Survey of lattice parameter a and density in crystals of the CsCl type

This table collects the lattice parameter a and density of 7 crystals of the CsCl type. The values come from SevenNet-0 calculations carried out in SevenNet. The mean atomic mass follows directly from each formula and is not a calculated quantity.

```
crystal   a (Å)  mean atomic mass (u)  density (g/cm³)
NiO      2.5798                 37.35             7.22
ZrCu     3.2731                 77.39             7.33
BePd     2.8318                 57.72             8.44
ZnNi     2.8862                 62.04             8.57
NiAg     3.0361                 83.28             9.88
HfPd     3.3306                142.46            12.81
CoW      3.0158                121.39            14.70
```

At the two ends of the range in lattice parameter a stand HfPd, with 3.3306 Å, and NiO, with 2.5798 Å. Where the mean atomic mass is higher, the lattice parameter a is mostly larger too. CoW and ZrCu depart from this. CoW has the higher mean atomic mass (121.39 u against 77.39 u), yet its lattice parameter a is smaller (3.0158 Å against 3.2731 Å). For the 3 entries that contain nickel, the mean lattice parameter a comes to 2.8340 Å. For the rest it is 3.1128 Å.